Calculations with LAK in VASP give the effective hole mass, effective electron mass and minimum direct gap of the 10 crystals that contain magnesium collected in the table. Before these calculations, the structures were relaxed with PBEsol. The column for mean atomic mass is included for comparison. It is fixed by the formula rather than obtained from the calculations.

\begin{tabular}{lrrrrr}
\hline
crystal & structure & hole mass (mₑ) & electron mass (mₑ) & minimum direct gap (eV) & mean atomic mass (u) \\
\hline
MgV2O6 & C2/m & 3.3 & 2.92 & 3.198 & 24.7 \\
MgCrO4 & I4\_1/amd & 3.3 & 1.56 & 2.254 & 23.4 \\
MgHfO3 & Cmce & 1.5 & 0.60 & 4.203 & 50.2 \\
La2MgO4 & I4/mmm & 1.8 & 0.56 & 3.159 & 52.3 \\
RbLaMg4As4 & P2/m & 0.4 & 0.48 & 1.481 & 62.1 \\
MgScGaO4 & R3m & 1.5 & 0.45 & 4.205 & 29.0 \\
MgZnO2 & I-42d & 1.2 & 0.31 & 2.764 & 30.4 \\
Mg5SeS4 & R3m & 0.8 & 0.28 & 3.809 & 32.9 \\
MgZn2O3 & Imm2 & 0.9 & 0.28 & 2.196 & 33.8 \\
MgCd2S3 & Pmn2\_1 & 0.7 & 0.24 & 2.460 & 57.6 \\
\hline
\end{tabular}

If we separate the 7 crystals that contain oxygen from the rest, we find a mean effective hole mass of 1.9 mₑ for them and of 0.6 mₑ for the others. By and large, effective hole mass and effective electron mass rise together in this table, with a larger effective hole mass usually meaning a larger effective electron mass. An exception is MgZn2O3: its effective hole mass is larger than that of RbLaMg4As4 (0.9 mₑ against 0.4 mₑ), yet its effective electron mass is smaller (0.28 mₑ against 0.48 mₑ).